The table lists the maximum gap near the Fermi level, change in volume per atom and distance to the site's neighbours of 14 point defects in crystals that contain selenium, which we calculate with PBE in GPAW 26.7.0.

```
crystal	crystal structure	defect	max. gap near the Fermi level (eV)	change in volume (%)	mean distance to neighbours (Å)
ScSnSe2I	I-4m2	Li-doped, cell of 25 atoms	1.1	-3.5	2.99
Cd4TeSe2S	Pmm2	12.5% P	0.4	-0.9	2.52
ZnSe	wurtzite	25% As	0.3	-0.5	2.50
Zn2Cd4Te3Se3	Cm	12.5% Al	0.5	-0.3	2.54
Zn2TeSe	P-4m2	Bi-doped, cell of 32 atoms	0.5	0.6	2.66
ZnCd3Se4	P-43m	Ga-doped, cell of 32 atoms	0.5	1.4	2.53
Li2Se	antifluorite	I-doped, cell of 48 atoms	2.7	2.1	2.93
KNaSe	Pnma	25% Cd	1.0	2.2	2.97
Zn4TeSe3	P-43m	In-doped, cell of 32 atoms	0.6	2.4	2.78
Li4SeS	R-3m	25% As	1.9	2.6	2.61
CdSe	wurtzite	5.56% I	0.5	2.7	3.06
Zn2CdSe3	P3m1	25% Al	0.3	2.8	2.52
Zn6SeS5	P3m1	20% Cl	0.5	5.6	2.68
MgCdSe2	P6_3mc	25% Br	0.8	12.0	3.01
```

- Crystals with a larger distance to the site's neighbours mostly have a larger maximum gap near the Fermi level as well.
- CdSe with 5.56% I and Li4SeS with 25% As run against this tendency: CdSe with 5.56% I has the larger distance to the site's neighbours of the two (3.06 Å against 2.61 Å), yet its maximum gap near the Fermi level, 0.5 eV, is smaller than that of Li4SeS with 25% As, 1.9 eV.
- The mean distance to the site's neighbours reaches 2.60 Å among the 7 crystals that contain zinc and 2.87 Å among the rest.